Table of density, band gap and effective hole mass for crystals that contain oxygen

Below you find the density, band gap and effective hole mass for 11 crystals that contain oxygen. The numbers are calculated values. We used r2SCAN+SOC in the unnamed code.

```
crystal,structure,density (g/cm³),band gap (eV),hole mass (mₑ)
Hf3TiO8,I-42m,9.042,3.9,1.68
HfPbO3,cubic perovskite,10.220,2.5,0.49
KBiO2,R-3m,6.662,0.9,2.44
Hf3SnO8,I-42m,9.657,4.5,1.61
WPb3BrClO5,Cmcm,7.913,2.5,0.78
PbTiO3,P4mm,7.572,2.1,0.54
AgTcO4,I4_1/a,5.525,1.7,2.39
Ti2SnPb3O9,Cm,8.293,2.6,0.66
LaTaO4,Pbca,7.673,3.2,1.52
CaTi2PbO6,P4mm,5.896,2.3,0.76
VCu3O4,I-42m,5.528,0.4,1.86
```

The density spans a range from 5.525 g/cm³ for AgTcO4 to 10.220 g/cm³ for HfPbO3. In most cases a higher density goes with a larger band gap. The tendency does not always hold. For HfPbO3 the density is 10.220 g/cm³, for LaTaO4 it is 7.673 g/cm³. The band gap of HfPbO3 is 2.5 eV, which is smaller than the 3.2 eV of LaTaO4. The mean density is 9.640 g/cm³ for the 3 crystals that contain hafnium. It is 6.883 g/cm³ for all the others.